The table below lists the calculated change in volume per atom and distance to the site's neighbours of 10 point defects in crystals that contain silicon, obtained with SevenNet-0 in SevenNet 0.13.0.

```
crystal   crystal structure                                             defect  change in volume (%)  mean distance to neighbours (Å)
SiGeSn                 Pmm2                                             25% In                  -0.2                            2.771
Mn4Si3Ge                 R3                                           8.33% As                   0.4                            2.653
Si2Ge2Sn                R3m                                             25% Ga                   0.0                            2.487
SiGe                     Cm  8.33% As, −1% biaxial strain in the (10-10) plane                   0.1                            2.460
Si5Ge3                  R3m                         As-doped, cell of 32 atoms                   0.3                            2.443
HfSiC2                 P3m1                                            16.7% P                   7.6                            2.438
SiC             zinc blende                                           12.5% Br                  11.1                            2.322
Si3N4                 I-43d                          V-doped, cell of 28 atoms                   1.9                            1.868
HfSi2N4                  Cc                                            12.5% O                   0.4                            1.746
Mg2SiO4               P-3m1                                            3.12% N                   0.5                            1.721
```

If the rows are compared pairwise, the one with the larger distance to the site's neighbours usually has the smaller change in volume per atom. HfSiC2 with 16.7% P runs against this trend. Its distance to the site's neighbours is larger than that of HfSi2N4 with 12.5% O (2.438 Å against 1.746 Å), yet its change in volume per atom is larger (7.6 % against 0.4 %). At the top of the range stands SiC with 12.5% Br, with a change in volume per atom of 11.1 %. At the bottom stands SiGeSn with 25% In, with -0.2 %.